These 7 crystals of space group Pm that contain oxygen are listed with their minimum direct gap, effective electron mass and formation energy, which we calculated with PBEsol in SIESTA.

| crystal | minimum direct gap (eV) | electron mass (mₑ) | formation energy (eV/atom) |
|---|---|---|---|
| NaTlH2O2 | 2.28 | 0.58 | -1.10 |
| CsNaH2O2 | 2.61 | 0.48 | -1.39 |
| KNaH2O2 | 2.81 | 0.48 | -1.41 |
| Li4Zn2SiGeO8 | 3.50 | 0.42 | -2.14 |
| WSiO5 | 2.72 | 2.29 | -2.22 |
| Li4Mg2SiGeO8 | 4.21 | 0.46 | -2.43 |
| HfSi2GeO8 | 1.73 | 0.57 | -2.62 |

Crystals with a larger effective electron mass tend to have a smaller minimum direct gap, though not in every case. The trend fails for WSiO5 and HfSi2GeO8. WSiO5 leads in effective electron mass, 2.29 mₑ to 0.57 mₑ, and yet its minimum direct gap of 2.72 eV is larger than the 1.73 eV of HfSi2GeO8. The minimum direct gap spans from HfSi2GeO8, at 1.73 eV, to Li4Mg2SiGeO8, at 4.21 eV.